Band gap and density of crystals of space group Pnma: Calculated Values

The table lists the band gap and density of 9 crystals of space group Pnma, calculated with PBEsol in Quantum ESPRESSO.

| crystal | band gap (eV) | density (g/cm³) |
|---|---|---|
| CdSeO3 | 3.19 | 5.9 |
| BaI2 | 3.14 | 5.3 |
| BaBr2 | 4.12 | 5.0 |
| ScPdSi | 0.00 | 6.2 |
| Pt2Ge | 0.00 | 16.8 |
| CsSO2F | 4.62 | 3.3 |
| ZnSeO3 | 3.54 | 5.7 |
| LaMnO3 | 0.00 | 6.9 |
| BaCl2 | 4.88 | 4.1 |

Pt2Ge has the highest density, 16.8 g/cm³, while CsSO2F has the lowest, 3.3 g/cm³. As the band gap increases, the density mostly decreases.

The tendency fails for CdSeO3 and BaI2. Although CdSeO3 has the larger band gap, 3.19 eV against 3.14 eV, its density of 5.9 g/cm³ is higher than the 5.3 g/cm³ of BaI2. The density increases step by step along BaCl2 4.1 g/cm³, BaBr2 5.0 g/cm³, BaI2 5.3 g/cm³, where only one element changes down a group.